**Table of band gap and electron affinity for films with (11-20) faces**

For 9 films with (11-20) faces, the band gap and electron affinity were calculated at the WC level using GPAW 26.7.0. The results are collected in the following table. Structural relaxation was carried out separately, with r2SCAN, prior to these calculations.

<table>
<tr><th>crystal</th><th>crystal structure</th><th>film</th><th>band gap (eV)</th><th>electron affinity (eV)</th></tr>
<tr><td>MgBeHgS3(11-20)</td><td>P3m1</td><td>3.9 Å</td><td>2.61</td><td>3.32</td></tr>
<tr><td>AlBN2(11-20)</td><td>P3m1</td><td>7.1 Å</td><td>2.56</td><td>2.45</td></tr>
<tr><td>MgPbSe2(11-20)</td><td>R-3m</td><td>4.1 Å</td><td>2.21</td><td>3.09</td></tr>
<tr><td>ZnCdSe2(11-20)</td><td>R3m</td><td>8.3 Å</td><td>1.58</td><td>4.17</td></tr>
<tr><td>HgZnTe2(11-20)</td><td>R3m</td><td>8.9 Å</td><td>1.13</td><td>3.97</td></tr>
<tr><td>Ga2PN(11-20)</td><td>P3m1</td><td>5.3 Å</td><td>1.01</td><td>4.42</td></tr>
<tr><td>Cd2PCl(11-20)</td><td>R3m</td><td>8.6 Å</td><td>0.99</td><td>4.36</td></tr>
<tr><td>YTlS2(11-20)</td><td>R-3m</td><td>5.9 Å</td><td>0.94</td><td>3.33</td></tr>
<tr><td>Ga2AsN(11-20)</td><td>R3m</td><td>7.2 Å</td><td>0.58</td><td>4.32</td></tr>
</table>

The largest band gap in the table belongs to MgBeHgS3(11-20), with 2.61 eV. The smallest belongs to Ga2AsN(11-20), with 0.58 eV. A larger electron affinity mostly goes with a smaller band gap in this table. The trend does not hold for every pair. ZnCdSe2(11-20) has the larger electron affinity (4.17 eV against 3.33 eV), yet its band gap is larger than that of YTlS2(11-20) (1.58 eV against 0.94 eV).